# Minimum direct gap, Young's modulus, formation energy and transverse speed of sound in crystals that contain selenium

Using GPAW and PBEsol, I worked out the minimum direct gap, Young's modulus, formation energy and transverse speed of sound of 10 crystals that contain selenium. The results are gathered in the table.

| crystal | structure | minimum direct gap (eV) | Young's modulus (GPa) | formation energy (eV/atom) | transverse speed of sound (km/s) |
|---|---|---|---|---|---|
| ZrSnSe4 | I-4 | 1.1 | 16.90 | -0.5807 | 1.2 |
| CsKCdSe2 | P-4m2 | 1.2 | 23.31 | -0.6269 | 1.4 |
| Zn3PbSe2S2 | Cmm2 | 1.5 | 35.78 | -0.5500 | 1.5 |
| MgCdHgSe3 | P3m1 | 0.3 | 40.23 | -0.6643 | 1.6 |
| CdSe | zinc blende | 0.5 | 42.79 | -0.5653 | 1.7 |
| Cd5TeSe2S2 | Imm2 | 0.3 | 44.54 | -0.5439 | 1.7 |
| ZnCd2Se3 | P3m1 | 0.6 | 49.64 | -0.5782 | 1.8 |
| Zn3CdSe2S2 | Cmm2 | 1.2 | 69.89 | -0.6916 | 2.3 |
| MgZn3Se2S2 | Cmm2 | 1.7 | 68.82 | -0.8709 | 2.5 |
| MgAl2Se4 | spinel | 1.8 | 72.58 | -0.9553 | 2.5 |

Averaging the transverse speed of sound gives 2.2 km/s for the 3 crystals that contain magnesium and 1.7 km/s for all the others. The Young's modulus and the transverse speed of sound largely move in step: the higher the one, the higher the other, as a rule. The rule does not hold for Zn3CdSe2S2 compared with MgZn3Se2S2. Its Young's modulus is higher (69.89 GPa versus 68.82 GPa), but its transverse speed of sound is lower (2.3 km/s versus 2.5 km/s).